## Computed gap between filled and empty levels and distance to the site's neighbours for a set of sulfur-doped crystals

Calculated values of gap between filled and empty levels and distance to the site's neighbours are given for 14 sulfur-doped crystals. All calculations were carried out in the unnamed code at the r2SCAN+D4 level.

| crystal | crystal structure | defect | gap between filled and empty levels (eV) | mean distance to neighbours (Å) |
|---|---|---|---|---|
| SiC | R3m | S-doped, cell of 70 atoms | 0.0 | 2.20 |
| AlIn4As2P3 | R3m | S-doped, cell of 30 atoms | 0.0 | 2.63 |
| Al2GaInN4 | Cm | S-doped, cell of 32 atoms | 0.0 | 2.29 |
| B3PC6N2 | P1 | S-doped, cell of 48 atoms | 0.0 | 1.83 |
| AuO | P2_1/c | S-doped, cell of 32 atoms | 0.3 | 2.26 |
| Cu3PSe4 | Pmn2_1 | S-doped, cell of 32 atoms | 0.4 | 2.23 |
| Ca3SiO | Imma | S-doped, cell of 30 atoms | 0.5 | 2.59 |
| BiSeO | I4/mmm | S-doped, cell of 30 atoms | 0.7 | 2.22 |
| Sr3SiO | Pnma | S-doped, cell of 40 atoms | 0.8 | 2.80 |
| Al2CuAgTe4 | I-4 | S-doped, cell of 32 atoms | 1.6 | 2.38 |
| Sr5TeSe4 | I4/m | S-doped, cell of 40 atoms | 2.5 | 3.10 |
| Ca2Ga2O5 | Ima2 | S-doped, cell of 36 atoms | 2.5 | 2.24 |
| LaCuO2 | R-3m | S-doped, cell of 32 atoms | 2.6 | 1.99 |
| MgSe | zinc blende | S-doped, cell of 54 atoms | 3.4 | 2.47 |

The distances to the site's neighbours range from 1.83 Å for S-doped B3PC6N2 to 3.10 Å for S-doped Sr5TeSe4. Within this set, the gap between filled and empty levels cannot be inferred from the distance to the site's neighbours in any clear way. The distance to the site's neighbours hardly distinguishes S-doped AuO from S-doped Ca2Ga2O5, at 2.26 Å and 2.24 Å, whereas their gaps between filled and empty levels differ markedly, 0.3 eV against 2.5 eV.